This section collects effective electron mass, volume per atom, effective hole mass and minimum direct gap for 15 crystals that contain nitrogen. All values are my own TPSS results from VASP 6.6.1.

| crystal | structure | electron mass (mₑ) | volume per atom (Å³) | hole mass (mₑ) | minimum direct gap (eV) |
|---|---|---|---|---|---|
| AlGa5N6 | R3 | 0.18 | 11.426 | 0.4 | 2.13 |
| YGaN2 | R-3m | 0.41 | 12.098 | 0.6 | 1.75 |
| Sc5InN6 | P-6m2 | 0.59 | 13.807 | 0.3 | 1.36 |
| Zr3Si3N8 | R3 | 1.04 | 11.870 | 1.6 | 2.51 |
| ScInN2 | R-3m | 0.69 | 12.182 | 0.4 | 2.36 |
| GaN | zinc blende | 0.14 | 11.631 | 0.3 | 1.55 |
| Y2GaN3 | Cm | 0.24 | 15.397 | 0.4 | 1.21 |
| GaInN2 | Pmc2_1 | 0.05 | 13.654 | 0.1 | 0.33 |
| Y2ScInN4 | Pmmm | 0.20 | 13.539 | 0.3 | 0.69 |
| AlB5N6 | R3 | 0.45 | 6.673 | 0.8 | 5.66 |
| YScGaN3 | P3m1 | 0.35 | 11.896 | 0.6 | 1.84 |
| Y5InN6 | P2/m | 0.24 | 14.419 | 0.4 | 0.68 |
| BN | zinc blende | 0.37 | 5.956 | 0.5 | 9.21 |
| Ca2ZnN2 | I4/mmm | 1.19 | 16.192 | 0.8 | 0.97 |
| YSc2GaN4 | R-3m | 0.31 | 11.795 | 0.6 | 1.49 |

As a rule, a larger minimum direct gap goes with a smaller volume per atom here, with some exceptions. ScInN2 and GaN go against this: ScInN2 has the larger minimum direct gap of the two (2.36 eV against 1.55 eV), yet its volume per atom is larger (12.182 Å³ against 11.631 Å³). Whether all of these crystals can be made is not something these calculations show. Some of them exist only on paper.